Results for crystals of space group P4/mmm: minimum direct gaps

The table lists minimum direct gaps for 11 crystals of space group P4/mmm, calculated with PW91 in FLEUR. Geometries come from an earlier relaxation with PBEsol. The mean atomic mass follows directly from the formula and is not a calculated value.

```
crystal,minimum direct gap (eV),mean atomic mass (u)
Ca2TiGeO6,2.53,29.7
Mg2ZnCdO4,2.33,36.3
BaNa4S2Cl2,2.53,40.5
KYSn2O6,2.28,46.1
BaNa4S2Br2,2.31,50.4
Ti2SnPbO6,1.27,51.8
KNaTa2O6,2.47,52.0
CsKGe2Cl6,0.61,53.0
KLuSn2O6,2.21,54.7
LuAlN2,0.50,57.5
BaNa4S2I2,2.04,60.8
```

In most cases a larger minimum direct gap comes with a lower mean atomic mass. The comparison between KNaTa2O6 and KYSn2O6 breaks the pattern. The minimum direct gap is 2.47 eV for KNaTa2O6 and 2.28 eV for KYSn2O6, but the mean atomic mass of KNaTa2O6, 52.0 u, is higher than the 46.1 u found for KYSn2O6. A further exception: KLuSn2O6 has the larger minimum direct gap (2.21 eV against 1.27 eV), yet its mean atomic mass is higher than that of Ti2SnPbO6 (54.7 u against 51.8 u). Mean minimum direct gap: 2.34 eV for the 4 crystals that contain sodium, 1.68 eV for the rest. Mg2ZnCdO4 (minimum direct gap 2.33 eV, mean atomic mass 36.3 u) and BaNa4S2Br2 (minimum direct gap 2.31 eV, mean atomic mass 50.4 u) match in minimum direct gap but not in mean atomic mass. Replacing one element by the next one down its group lowers the minimum direct gap at every step: BaNa4S2Cl2 2.53 eV, BaNa4S2Br2 2.31 eV, BaNa4S2I2 2.04 eV.

Some of these crystals exist only on paper, and the calculations do not tell which of them can be made.